### Fermi velocities of crystals that contain niobium

Here we list 7 crystals that contain niobium together with their Fermi velocities. The values are results of LDA calculations that we run in PySCF. All structures come from a prior relaxation with r2SCAN. We take the mean atomic mass from the formula, not from the calculations.

| crystal | structure | mean Fermi velocity (×10⁵ m/s) | mean atomic mass (u) |
|---|---|---|---|
| NbPt2Mo | Pmm2 | 5.1 | 145 |
| NbW | Cmme | 6.4 | 138 |
| TaNbAsP | Imm2 | 3.3 | 95 |
| NbAlRu2 | P4/mmm | 4.5 | 81 |
| NbGeSnC | P3m1 | 3.7 | 74 |
| NbN | NiAs type | 4.1 | 53 |
| NbB2 | P6/mmm | 8.3 | 38 |

Of all crystals in the table, NbB2 has the highest Fermi velocity (8.3 ×10⁵ m/s) and TaNbAsP the lowest (3.3 ×10⁵ m/s). Sorting by mean atomic mass does not bring the Fermi velocity values into any clear order.